**Table of volume per atom and band gap for crystals that contain hafnium**

Calculations with r2SCAN+D3(BJ) in the unnamed plane-wave code yield the volume per atom and band gap of 8 crystals that contain hafnium, which the table collects.

```
crystal           volume per atom (Å³)  band gap (eV)
ZrHfSe4 (P2/m)                   25.38            0.7
Nd2Hf2O7 (Fd-3m)                 13.58            1.9
Zr3HfO8 (Cmmm)                   12.71            4.2
Hf3TiO8 (Immm)                   11.94            3.0
ZrHf2Se2S4 (Cm)                  23.49            1.0
HfPtS4 (P2/m)                    20.58            1.0
Hf3TiO8 (Pmm2)                   10.74            3.1
HfSn3S8 (P-4m2)                  22.45            0.0
```

In most cases, where the volume per atom is larger, the band gap is smaller. Compare ZrHfSe4 and HfSn3S8: the first has the larger volume per atom, 25.38 Å³ against 22.45 Å³, but its band gap is larger, 0.7 eV against 0.0 eV.